The table lists the ionisation energy and surface energy of 14 films that contain nitrogen, calculated with HSE06 in VASP.

| crystal | crystal structure | film | ionisation energy (eV) | surface energy (J/m²) |
|---|---|---|---|---|
| Mg3N2(11-20) | R-3c | 8.1 Å | 3.3 | 1.7 |
| AlBN2(11-20) | R3m | 7.1 Å | 5.6 | 1.4 |
| Mg3BN3(110) | P4/mmm | 10.9 Å | 4.3 | 0.8 |
| TaNO(110) | P2_1/c | 10.5 Å | 6.0 | 1.8 |
| TaZn2N3(100) | Cmc2_1 | 14.6 Å | 6.2 | 1.0 |
| SiN2(001) | Pa-3 | 11.1 Å | 6.7 | 2.5 |
| SrN6(010) | Fddd | 8.6 Å | 6.3 | 0.3 |
| ScBN2(11-20) | P3m1 | 6.1 Å | 3.2 | -1.1 |
| Mg2SbN3(110) | Cmc2_1 | 15.4 Å | 6.2 | 1.8 |
| Hf2CN4(11-20) | P-3m1 | 7.0 Å | 5.7 | 1.4 |
| MgCN2(11-20) | P6_3/mmc | 8.1 Å | 5.9 | 0.7 |
| CdSiN2(010) | Pna2_1 | 16.7 Å | 6.2 | 1.8 |
| Zn2GaNO2(100) | Cmc2_1 | 9.6 Å | 6.3 | 0.8 |
| GeN2(001) | Pa-3 | 11.7 Å | 5.5 | 1.8 |

SiN2(001) has the highest surface energy in the table at 2.5 J/m², while ScBN2(11-20) has the lowest at -1.1 J/m². The surface energy varies without a discernible dependence on the ionisation energy. The 3 crystals that contain boron have a mean surface energy of 0.4 J/m², the others one of 1.4 J/m².